Crystals with the spinel structure that contain oxygen compared by elastic constant C44, lattice parameter a and elastic constant C12

The table below lists the elastic constant C44, lattice parameter a and elastic constant C12 of 16 crystals with the spinel structure that contain oxygen. All values were calculated with MACE-MPA-0 in MACE.

| crystal | C44 (GPa) | a (Å) | C12 (GPa) |
|---|---|---|---|
| In2CuO4 | 50.6 | 9.0415 | 90.18 |
| Cd2SnO4 | 37.4 | 9.3081 | 93.89 |
| Mg2SiO4 | 121.2 | 8.1771 | 98.94 |
| ZnIn2O4 | 68.3 | 9.0457 | 105.71 |
| In2CdO4 | 59.4 | 9.3198 | 107.03 |
| Sc2CdO4 | 72.6 | 9.0652 | 112.94 |
| TiNi2O4 | 74.9 | 8.4344 | 121.45 |
| Ga2CuO4 | 69.1 | 8.4351 | 124.54 |
| Sc2ZnO4 | 87.8 | 8.8192 | 124.57 |
| Zn2SnO4 | 70.8 | 8.7507 | 134.13 |
| MgAl2O4 | 140.4 | 8.1592 | 146.61 |
| Al2CuO4 | 94.4 | 8.1706 | 152.91 |
| PdRh2O4 | 22.9 | 8.7938 | 160.95 |
| MgNi2O4 | 89.2 | 8.3419 | 162.75 |
| CdNi2O4 | 82.6 | 8.5923 | 174.10 |
| TiCu2O4 | 52.9 | 8.4390 | 197.55 |

The elastic constant C44 and the lattice parameter a tend to move in opposite directions: where the elastic constant C44 is higher, the lattice parameter a is mostly smaller. Sc2CdO4 and TiCu2O4 go against this. With 72.6 GPa, Sc2CdO4 has the higher elastic constant C44 (for TiCu2O4 it is 52.9 GPa), but the lattice parameter a of Sc2CdO4, 9.0652 Å, is larger than that of TiCu2O4, 8.4390 Å. The highest elastic constant C44 belongs to MgAl2O4 (140.4 GPa), and the lowest to PdRh2O4 (22.9 GPa). The 3 crystals that contain magnesium have a mean elastic constant C44 of 116.9 GPa. For the others, the mean is 64.9 GPa.